**Computed maximum zone-centre phonon frequency without LO shift and volume per atom for crystals with the cubic Laves structure**

Listed below are 9 crystals with the cubic Laves structure together with their maximum zone-centre phonon frequency without LO shift and volume per atom. These values were obtained from PBE calculations in VASP 6.6.1.

\begin{tabular}{lrr}
\hline
crystal & max. phonon at Γ, no LO shift (cm⁻¹) & volume per atom (Å³) \\
\hline
CsZn2 & 83.2 & 31.57 \\
NaCd2 & 159.9 & 25.69 \\
Au2Bi & 171.7 & 22.00 \\
NaAg2 & 200.2 & 21.50 \\
CdPt2 & 238.3 & 18.10 \\
HfV2 & 256.4 & 16.31 \\
HfCr2 & 347.1 & 14.81 \\
Li2Pb & 448.4 & 21.23 \\
Li2Mg & 488.3 & 19.84 \\
\hline
\end{tabular}

A tendency is apparent: where the maximum zone-centre phonon frequency without LO shift is higher, the volume per atom is usually smaller. The tendency is not followed by Li2Pb and CdPt2. Here Li2Pb has the higher maximum zone-centre phonon frequency without LO shift, 448.4 cm⁻¹ compared with 238.3 cm⁻¹, while its volume per atom of 21.23 Å³ is larger than the value of 18.10 Å³ for CdPt2. The largest volume per atom in the table belongs to CsZn2 (31.57 Å³). The smallest belongs to HfCr2 (14.81 Å³).